# Computed density of states near the Fermi level, mean nearest-neighbour distance and formation energy of crystals of space group Pm-3m

The table below lists the density of states near the Fermi level, mean nearest-neighbour distance and formation energy of 6 crystals of space group Pm-3m, all calculated with MS0 in VASP.

| crystal | DOS within 0.2 eV of the Fermi level (states/eV per atom) | mean nearest-neighbour distance (Å) | formation energy (eV/atom) |
|---|---|---|---|
| Sc3CuO | 0.95 | 2.35 | -1.34 |
| Ba3MgO | 0.89 | 3.03 | -1.09 |
| Sr3MgO | 0.61 | 2.89 | -1.10 |
| MgSc3O | 0.53 | 2.44 | -1.28 |
| Ca3MgO | 0.42 | 2.70 | -1.19 |
| Sc3ZnO | 0.43 | 2.37 | -1.46 |

On the whole, the mean nearest-neighbour distance follows the formation energy: where the formation energy is higher, the mean nearest-neighbour distance tends to be larger too. One exception to this is Sc3CuO, which has a higher formation energy than Sc3ZnO (-1.34 eV/atom against -1.46 eV/atom), yet its mean nearest-neighbour distance of 2.35 Å is smaller than the 2.37 Å of Sc3ZnO. A clean trend appears in the series Ca3MgO 2.70 Å, Sr3MgO 2.89 Å, Ba3MgO 3.03 Å: as one element is exchanged for the next one down its group, the mean nearest-neighbour distance goes up at each step. The mean nearest-neighbour distance ranges from 2.35 Å for Sc3CuO up to 3.03 Å for Ba3MgO.